This report covers 7 crystals of three elements. Their Poisson's ratio and density were obtained from SevenNet-0 calculations carried out with SevenNet 0.13.0.

| crystal | structure | Poisson's ratio | density (g/cm³) |
|---|---|---|---|
| HfTa3O8 | Pmmm | 0.36 | 9.603 |
| SnPb3S4 | P4/mmm | 0.31 | 6.789 |
| VCrB2 | P-1 | 0.34 | 5.911 |
| GeSn3F8 | C2 | 0.20 | 4.226 |
| Al2CuAg | P3m1 | 0.38 | 6.083 |
| SiCO4 | P2_1 | 0.19 | 2.598 |
| Si2Ge3Sn | I-4m2 | 0.35 | 4.511 |

There is a tendency in the table: a higher density mostly comes with a higher Poisson's ratio. The tendency does not hold for SnPb3S4 and Si2Ge3Sn. The density of SnPb3S4 is higher, 6.789 g/cm³ compared with 4.511 g/cm³, but its Poisson's ratio, 0.31, is lower than that of Si2Ge3Sn, 0.35. The highest density belongs to HfTa3O8 (9.603 g/cm³), the lowest density to SiCO4 (2.598 g/cm³).